The density, formation energy and volume per atom of the 15 crystals of space group P4/nmm that contain silicon in the following table are calculated values, obtained with PBE as implemented in VASP. The column of mean atomic masses is taken from the formulas and does not come from the calculations.

| crystal | density (g/cm³) | mean atomic mass (u) | formation energy (eV/atom) | volume per atom (Å³) |
|---|---|---|---|---|
| Hg3SiO5 | 9.1 | 78.87 | −1.030 | 14.4 |
| TiNiSi | 5.5 | 44.88 | −0.769 | 13.5 |
| SmAuSi | 9.3 | 125.14 | −0.553 | 22.3 |
| MgZn2SiO5 | 4.4 | 29.24 | −2.115 | 10.9 |
| ZrSiSe | 5.8 | 66.09 | −1.092 | 18.8 |
| ZrVSi | 5.7 | 56.75 | −0.765 | 16.4 |
| Zn3SiO5 | 5.1 | 33.80 | −1.799 | 11.0 |
| ZrCuSiAs | 6.5 | 64.44 | −0.622 | 16.4 |
| LaPt2SiGe | 10.9 | 125.96 | −1.041 | 19.1 |
| LiBe2SiGe | 2.9 | 25.14 | 0.034 | 14.2 |
| Cd3SiO5 | 6.1 | 49.48 | −1.658 | 13.5 |
| TaSiAs | 9.6 | 94.65 | −0.505 | 16.3 |
| YMnSi | 5.2 | 57.31 | −0.600 | 18.4 |
| YReSi | 8.8 | 101.07 | −0.495 | 19.1 |
| LaAlPt2Si | 10.1 | 116.83 | −1.105 | 19.2 |

The volume per atom and the mean atomic mass tend to rise together: where the volume per atom is larger, the mean atomic mass is mostly higher too. This is not without exceptions. YMnSi, whose volume per atom of 18.4 Å³ is larger than that of Hg3SiO5 (14.4 Å³), has a mean atomic mass of 57.31 u, which is lower than the 78.87 u of Hg3SiO5. The comparison of ZrSiSe with TaSiAs yields an exception too, because the volume per atom of ZrSiSe is larger (18.8 Å³ against 16.3 Å³) and yet its mean atomic mass is lower, 66.09 u as opposed to 94.65 u for TaSiAs. Among the 4 crystals that contain oxygen, the volume per atom averages 12.4 Å³, whereas the others give a mean of 17.6 Å³.

Volumes from PBE tend to come out slightly larger than measured ones, which makes the densities slightly too low. It should be kept in mind that calculations like these leave open whether all of the crystals can be made, as some exist only on paper.